The table lists 8 films with (100) faces that contain antimony together with their mean nearest-neighbour distance, density of states near the Fermi level and surface energy, as calculated with PBE in the unnamed plane-wave code.

| crystal | crystal structure | film | mean nearest-neighbour distance (Å) | DOS within 0.2 eV of the Fermi level (states/eV per atom) | surface energy (J/m²) |
|---|---|---|---|---|---|
| AlIn2SbP2(100) | I4mm | 7.4 Å | 2.52 | 0.337 | 0.320 |
| Ag3Sb(100) | Pmmn | 9.8 Å | 2.94 | 0.211 | 0.472 |
| Cu3SbSe4(100) | I-42m | 8.6 Å | 2.41 | 0.710 | 0.494 |
| InPd2Sb(100) | Pmma | 5.3 Å | 2.71 | 0.446 | 0.509 |
| Ca3Al2GaSb(100) | Imm2 | 6.5 Å | 2.84 | 0.436 | 0.698 |
| La4BiSb(100) | I4mm | 7.0 Å | 3.32 | 1.575 | 0.774 |
| Mn2AlSb(100) | P2_1 | 9.9 Å | 2.56 | 0.708 | 0.841 |
| Ru2SbP(100) | Pmn2_1 | 4.7 Å | 2.39 | 1.014 | 1.256 |

Where the density of states near the Fermi level is higher, the surface energy is usually higher too. A case that breaks the pattern is Cu3SbSe4(100) next to Ca3Al2GaSb(100). Its density of states near the Fermi level is higher, 0.710 states/eV per atom compared with 0.436 states/eV per atom, and still its surface energy is lower, 0.494 J/m² compared with 0.698 J/m². Of the crystals in the table, La4BiSb(100) has the highest density of states near the Fermi level, at 1.575 states/eV per atom, and Ag3Sb(100) the lowest, at 0.211 states/eV per atom.